The change in volume per atom and distance to the site's neighbours tabulated here were calculated for 15 point defects in crystals that contain indium. The calculations used r2SCAN and were run in VASP.

| crystal | crystal structure | defect | change in volume (%) | mean distance to neighbours (Å) |
|---|---|---|---|---|
| ScInN2 | P3m1 | Pb-doped, cell of 36 atoms | 2.7 | 2.322 |
| Al2InN3 | P3m1 | Cd-doped, cell of 36 atoms | 2.5 | 2.241 |
| Al2In2AsN3 | Pm | Te-doped, cell of 32 atoms | 2.5 | 2.637 |
| GaIn2P3 | P3m1 | 16.7% Ge | 1.7 | 2.656 |
| AlInAsP | Pm | Pb-doped, cell of 24 atoms | 1.7 | 2.717 |
| GaInSb2 | R3m | Sn-doped, −1.5% biaxial strain in the (0001) plane, cell of 28 atoms | 1.2 | 2.858 |
| Al2GaInP4 | R3m | Si-doped, cell of 32 atoms | 0.8 | 2.426 |
| Al3Ga2InSb6 | P3m1 | Cd-doped, cell of 36 atoms | 0.8 | 2.789 |
| In2O3 | R-3c | Lu-doped, cell of 30 atoms | 0.6 | 2.234 |
| AlGaIn2N4 | I-4 | 12.5% Cd | 0.4 | 2.244 |
| In4Sb2AsP | I-4 | Sn-doped, cell of 32 atoms | 0.0 | 2.787 |
| GaInAsP | I2_12_12_1 | 12.5% Cd | -0.2 | 2.593 |
| AlIn2SbP2 | Imm2 | Ge-doped, cell of 30 atoms | -1.4 | 2.548 |
| AlIn2P3 | P3m1 | Zn-doped, cell of 24 atoms | -2.3 | 2.369 |
| In2TeSe | R-3m | 25% P | -2.8 | 2.834 |

In terms of distance to the site's neighbours, Sn-doped GaInSb2 (2.858 Å) and Lu-doped In2O3 (2.234 Å) mark the two ends of the range. Within this set, knowing the change in volume per atom of a crystal says little about its distance to the site's neighbours. The 4 crystals that contain antimony have a mean distance to the site's neighbours of 2.745 Å, against 2.479 Å for the rest.